# Band gaps of crystals that contain sodium

HSE06 calculations in Quantum ESPRESSO 7.5 give the band gaps of the 11 crystals that contain sodium listed here. All structures had first been relaxed, using PBEsol. Mean atomic masses are taken from the formulas, not from the calculations.

\begin{tabular}{lrr}
\hline
crystal & band gap (eV) & mean atomic mass (u) \\
\hline
CsRbNaYCl6 (F-43m) & 6.6 & 54 \\
NaCl (rock salt) & 6.5 & 29 \\
NaBr (rock salt) & 5.3 & 51 \\
KNaHCl (I-4m2) & 4.8 & 25 \\
NaLiTa2O6 (R3) & 4.4 & 49 \\
Na2S (antifluorite) & 3.5 & 26 \\
NaYS2 (R-3m) & 3.2 & 44 \\
Na2O (rutile) & 2.3 & 21 \\
KNaNb2S6 (Pmm2) & 0.4 & 44 \\
NaSr2SiI (P4mm) & 0.3 & 71 \\
NaSi2 (P4\_132) & 0.0 & 26 \\
\hline
\end{tabular}

The largest band gap in the table belongs to CsRbNaYCl6, 6.6 eV, the smallest to NaSi2, 0.0 eV. No clear link between mean atomic mass and band gap appears in these data. Averaged over the 3 crystals that contain chlorine, the band gap is 6.0 eV, against 2.4 eV for the others.